Mean nearest-neighbour distance and formation energy of crystals that contain sodium

The table lists the mean nearest-neighbour distance and formation energy of 8 crystals that contain sodium. The values were calculated with PET-OMAD-S in UPET 0.3.1.

| crystal | structure | mean nearest-neighbour distance (Å) | formation energy (eV/atom) |
|---|---|---|---|
| CsRbNaYCl6 | F-43m | 2.84 | -2.17 |
| K3NaCu4Mo4N8 | I-4m2 | 2.15 | -0.03 |
| Na3AsSe3 | P2_13 | 2.66 | -0.78 |
| Na2Tl | P6/mmm | 3.16 | -0.09 |
| NaH2N | Fddd | 1.38 | -0.41 |
| Na3AsSe4 | P-42_1c | 2.58 | -0.67 |
| NaLiSe2 | P3m1 | 2.65 | -0.82 |
| K5NaSb2 | P3m1 | 3.38 | -0.39 |

K3NaCu4Mo4N8 has the highest formation energy in the table (-0.03 eV/atom). The lowest belongs to CsRbNaYCl6 (-2.17 eV/atom). No clear link between the formation energy and the mean nearest-neighbour distance appears in these data.